Calculated distance to the site's neighbours and change in volume per atom for point defects in crystals that contain platinum

Here are 11 point defects in crystals that contain platinum. The columns show distance to the site's neighbours and change in volume per atom. These are calculated values. The method is r2SCAN, and the program is the unnamed code.

| crystal | crystal structure | defect | mean distance to neighbours (Å) | change in volume (%) |
|---|---|---|---|---|
| Al6Ni3PtRu2 | P4/mmm | 4.17% Ge | 2.7403 | 0.3 |
| NiPt3 | Cu3Au type | 16.7% Zn | 2.7058 | −2.0 |
| AlPt3 | P4/mbm | 12.5% Zn | 2.6968 | 0.0 |
| V3Pt | Pm-3n | 4.17% Hf | 2.8518 | 1.8 |
| HfTi2Pt4Sb4 | I-42m | Nb-doped, cell of 44 atoms | 2.6662 | 0.3 |
| CoPtSi4 | R-3m | Al-doped, cell of 24 atoms | 2.5449 | 4.5 |
| YGa3Pt | I-4m2 | Zn-doped, cell of 25 atoms | 2.4908 | −0.1 |
| Pt2W | Immm | Nb-doped, cell of 27 atoms | 2.7914 | 0.5 |
| Mg2Pt | I4/mcm | Mn-doped, cell of 24 atoms | 2.6761 | −0.7 |
| FePt3 | P4/mmm | Pd-doped, cell of 32 atoms | 2.7446 | −0.1 |
| Ag3Pt | Cu3Au type | Ni-doped, cell of 32 atoms | 2.8243 | −0.7 |

There is no clear trend between the change in volume per atom and the distance to the site's neighbours. High and low values are mixed. The top value of the change in volume per atom belongs to Al-doped CoPtSi4: 4.5 %. The bottom value belongs to NiPt3 with 16.7% Zn: −2.0 %.